**Crystals that contain gold: Debye temperature, Poisson's ratio and volume per atom**

The table lists 6 crystals that contain gold with their Debye temperature, Poisson's ratio and volume per atom. We calculate all values with PBE in CP2K 2026.2.

```
crystal     structure  elastic Debye temperature (K)  Poisson's ratio  volume per atom (Å³)
ScGaAu2S4       P-3m1                            222            0.358                22.034
YAu         CsCl type                            213            0.328                23.414
InAuSn2         P-3m1                            133            0.361                27.823
GaAuAsCl   I2_12_12_1                            171            0.299                28.018
GaAuTe2           R3m                            140            0.377                32.258
ScAuTe2           R3m                             89            0.321                33.300
```

Crystals with a larger volume per atom mostly have a lower Debye temperature. InAuSn2 has a volume per atom of 27.823 Å³ and a Debye temperature of 133 K. GaAuAsCl has a larger volume per atom, 28.018 Å³. Its Debye temperature, 171 K, is nonetheless higher. This pair goes against the trend. ScAuTe2 has the largest volume per atom in the table, at 33.300 Å³. ScGaAu2S4 has the smallest, at 22.034 Å³.

With PBE, we usually get slightly larger volumes than measured. That makes the densities slightly too low.